Elastic constant C44, transverse speed of sound and volume per atom computed for a set of crystals with the zinc-blende structure

For this entry we calculated the elastic constant C44, transverse speed of sound and volume per atom of 11 crystals with the zinc-blende structure, using r2SCAN+D3(BJ) as implemented in VASP 6.6.1.

```
crystal  C44 (GPa)  transverse speed of sound (km/s)  volume per atom (Å³)
GaP           75.8                              3.76                  20.0
SiC          267.7                              7.97                  10.2
InP           47.2                              2.71                  25.4
GaSb          40.2                              2.40                  28.4
AlP           68.2                              4.69                  20.2
SnC          124.9                              3.69                  16.0
InSb          30.2                              2.01                  34.7
AlSb          41.7                              2.77                  29.1
AlAs          59.3                              3.48                  22.6
CdTe          19.9                              1.56                  34.7
InAs          38.9                              2.27                  28.1
```

Look at InP 25.4 Å³, InAs 28.1 Å³, InSb 34.7 Å³. One element is swapped for the next one down its group each time, and the volume per atom increases at every step. On the whole, the elastic constant C44 goes down as the volume per atom goes up. Expect some exceptions. Take AlSb (volume per atom 29.1 Å³, elastic constant C44 41.7 GPa) and InAs (volume per atom 28.1 Å³, elastic constant C44 38.9 GPa). The first has the larger volume per atom, but its elastic constant C44 is higher, which goes against the trend. The mean volume per atom is 30.7 Å³ among the 3 crystals that contain antimony and 22.1 Å³ among the rest.